## Work function and density of states near the Fermi level of films with (111) faces: calculated values

The work function and density of states near the Fermi level of 13 films with (111) faces have been calculated with LDA, using Quantum ESPRESSO 7.5. The results are collected in the following table. The crystal structures had been relaxed with PBEsol before these calculations were made.

```
crystal,crystal structure,film,work function (eV),DOS within 0.2 eV of the Fermi level (states/eV per atom)
ZrHfIr6(111),–,"9 Å, Zr at the surface",5.093,1.09
In(111),bcc,6.4 Å,4.209,0.52
Pd(111),fcc,13.4 Å,5.689,2.21
Cu(111),fcc,10.3 Å,5.214,0.31
Al2Au(111),antifluorite,17.3 Å,4.588,0.41
HfIr3(111),–,"9 Å, Hf at the surface",5.134,1.06
NiSi2(111),fluorite,12.4 Å,4.727,0.32
In3Pt2Sn(111),–,"15 Å, Sn at the surface",4.550,0.46
Ta(111),bcc,10.4 Å,4.124,1.10
Au2Rh3(111),–,"11 Å, Au at the surface",5.571,1.15
Au(111),–,"12 Å, Au at the surface",5.590,0.30
La3Mg(111),–,"9 Å, La at the surface",3.254,1.35
Rh(111),–,"11 Å, Rh at the surface",5.574,1.54
```

Across these crystals, the density of states near the Fermi level gives no clear indication of the work function. The density of states near the Fermi level ranges from 0.30 states/eV per atom for Au(111) to 2.21 states/eV per atom for Pd(111).